Computed density, formation energy and volume per atom of crystals of space group P-6m2

The density, formation energy and volume per atom in the following table were computed in UPET 0.3.1 with PET-MAD-S 1.6, for 13 crystals of space group P-6m2.

| crystal | density (g/cm³) | formation energy (eV/atom) | volume per atom (Å³) |
|---|---|---|---|
| NbVN2 | 7.334 | −1.3180 | 9.728 |
| Y2GaAs3 | 5.583 | −0.9729 | 23.411 |
| SiGe2 | 4.386 | 0.0213 | 21.874 |
| Al3Ag | 4.820 | −0.0018 | 16.263 |
| ScTaInC | 8.798 | −0.5849 | 16.643 |
| BiSbS4 | 5.416 | 0.0646 | 23.456 |
| BaPtSn | 8.267 | −0.8920 | 30.204 |
| Sc2AlAs3 | 4.641 | −0.9923 | 20.375 |
| InCuAg | 9.263 | 0.0877 | 17.104 |
| Ta2Nb3P5 | 8.325 | −1.0776 | 15.868 |
| TaNbAl6 | 5.758 | −0.2356 | 15.707 |
| ZrHf5 | 11.996 | −0.0025 | 22.694 |
| LiInAsCl | 3.526 | −0.5292 | 27.330 |

The volume per atom ranges from 9.728 Å³ for NbVN2 to 30.204 Å³ for BaPtSn. The volume per atom does not follow the formation energy in any obvious pattern here. If you separate the 3 crystals that contain niobium from the others, the mean volume per atom comes to 13.768 Å³ for them and 21.935 Å³ for the rest.